Substitution energy, change in volume per atom and distance to the site's neighbours of silicon-doped crystals that contain phosphorus

For 8 silicon-doped crystals that contain phosphorus, the substitution energy, change in volume per atom and distance to the site's neighbours were calculated with PET-OMat-S. The program used was UPET 0.3.1. The table below shows the results.

| crystal | crystal structure | defect | substitution energy (eV) | change in volume (%) | mean distance to neighbours (Å) |
|---|---|---|---|---|---|
| LiMgP | half-Heusler | Si-doped, cell of 48 atoms | 2.723 | 0.6 | 2.6179 |
| TaGaCd2P4 | Pmm2 | Si-doped, cell of 32 atoms | 1.938 | 0.3 | 2.5880 |
| GaIn3As2P2 | R3m | Si-doped, cell of 32 atoms | 1.180 | -0.4 | 2.4947 |
| CdGeP2 | I-42d | Si-doped, cell of 32 atoms | 1.109 | 0.5 | 2.4682 |
| Ga3In3As5P | R3 | Si-doped, cell of 48 atoms | 0.318 | -1.2 | 2.4163 |
| Ga5InAs5P | P3m1 | Si-doped, cell of 36 atoms | 1.069 | -0.4 | 2.4120 |
| Ga3SbAsP | P3m1 | Si-doped, cell of 24 atoms | 1.165 | 0.0 | 2.4001 |
| Ga5As4P | Imm2 | Si-doped, cell of 30 atoms | 1.079 | -0.4 | 2.3993 |

When the crystals are compared by substitution energy, those with a higher substitution energy mostly also have a larger distance to the site's neighbours. Compare Si-doped Ga3SbAsP and Si-doped Ga3In3As5P. Si-doped Ga3SbAsP has the higher substitution energy, 1.165 eV against 0.318 eV. Its distance to the site's neighbours, however, is smaller: 2.4001 Å against 2.4163 Å.

The distance to the site's neighbours is largest for Si-doped LiMgP, at 2.6179 Å, and smallest for Si-doped Ga5As4P, at 2.3993 Å. The 5 crystals that contain arsenic have a mean distance to the site's neighbours of 2.4245 Å. The mean for the other crystals is 2.5580 Å.